**Lattice parameter a, maximum zone-centre phonon frequency without LO shift, electronic permittivity and lattice thermal conductivity at 300 K of crystals of space group Fm-3m**

For 7 crystals of space group Fm-3m we calculated the lattice parameter a, maximum zone-centre phonon frequency without LO shift, electronic permittivity and lattice thermal conductivity at 300 K with PBEsol, using VASP 6.6.1. The results are collected in the table below.

<table>
<tr><th>crystal</th><th>a (Å)</th><th>max. phonon at Γ, no LO shift (cm⁻¹)</th><th>electronic relative permittivity</th><th>lattice thermal conductivity at 300 K (W/(m K))</th></tr>
<tr><td>Cs2GeCl6</td><td>10.21</td><td>295.16</td><td>2.997</td><td>1</td></tr>
<tr><td>Cs2PtCl6</td><td>10.20</td><td>333.76</td><td>3.245</td><td>0</td></tr>
<tr><td>Sr6ZrO8</td><td>10.09</td><td>561.73</td><td>3.698</td><td>5</td></tr>
<tr><td>Sr6HfO8</td><td>10.08</td><td>574.80</td><td>3.663</td><td>5</td></tr>
<tr><td>Sr6TiO8</td><td>9.98</td><td>537.43</td><td>3.920</td><td>4</td></tr>
<tr><td>Ba2MgWO6</td><td>8.07</td><td>808.78</td><td>4.610</td><td>6</td></tr>
<tr><td>Ba2TaAlO6</td><td>7.97</td><td>771.71</td><td>4.712</td><td>9</td></tr>
</table>

The lattice thermal conductivity at 300 K spans a range from 0 W/(m K) for Cs2PtCl6 up to 9 W/(m K) for Ba2TaAlO6. The table shows a positive tendency between maximum zone-centre phonon frequency without LO shift and lattice thermal conductivity at 300 K. A higher maximum zone-centre phonon frequency without LO shift mostly comes with a higher lattice thermal conductivity at 300 K. When Cs2PtCl6 and Cs2GeCl6 are compared, the tendency is reversed: Cs2PtCl6 has the higher maximum zone-centre phonon frequency without LO shift, 333.76 cm⁻¹ against 295.16 cm⁻¹, yet its lattice thermal conductivity at 300 K is lower, 0 W/(m K) against 1 W/(m K).